## Films with (10-10) faces: minimum direct gap, ionisation energy and electron affinity

The 11 films with (10-10) faces in the following table were each treated with PBE0@PBE in GPAW, and the table shows the calculated minimum direct gap, ionisation energy and electron affinity. The geometries come from an earlier relaxation with PBEsol.

```
crystal          crystal structure                     film  minimum direct gap (eV)  ionisation energy (eV)  electron affinity (eV)
CsMgCl3(10-10)            P6_3/mmc                   18.7 Å                      7.2                     7.6                    0.44
BaCl2(10-10)                 P-62m                   13.8 Å                      6.8                     8.2                    1.38
AlN(10-10)                wurtzite                    5.4 Å                      4.6                     7.0                    2.47
Ga2BN3(10-10)                    –    8 Å, B at the surface                      4.0                     7.1                    3.12
AlInO3(10-10)             P6_3/mmc                    8.5 Å                      3.9                     7.4                    3.62
AlGa2N3(10-10)                   –   8 Å, Al at the surface                      3.8                     6.7                    2.97
Zn2SeS(10-10)               P6_3mc                    6.7 Å                      3.6                     6.7                    3.07
CdSe(10-10)                      –  15 Å, Se at the surface                      2.5                     6.6                    4.13
GaAs(10-10)               wurtzite                   10.4 Å                      2.3                     5.6                    3.33
GaSb(10-10)                      –   8 Å, Sb at the surface                      1.9                     5.2                    3.42
Pb3Te2Se(10-10)              P-3m1                   15.5 Å                      1.5                     5.1                    3.59
```

The minimum direct gap and the ionisation energy broadly move together. A crystal with a larger minimum direct gap will usually have a higher ionisation energy, though not always. Compare AlN(10-10) with AlInO3(10-10): AlN(10-10) has the larger minimum direct gap (4.6 eV against 3.9 eV) but the lower ionisation energy (7.0 eV against 7.4 eV).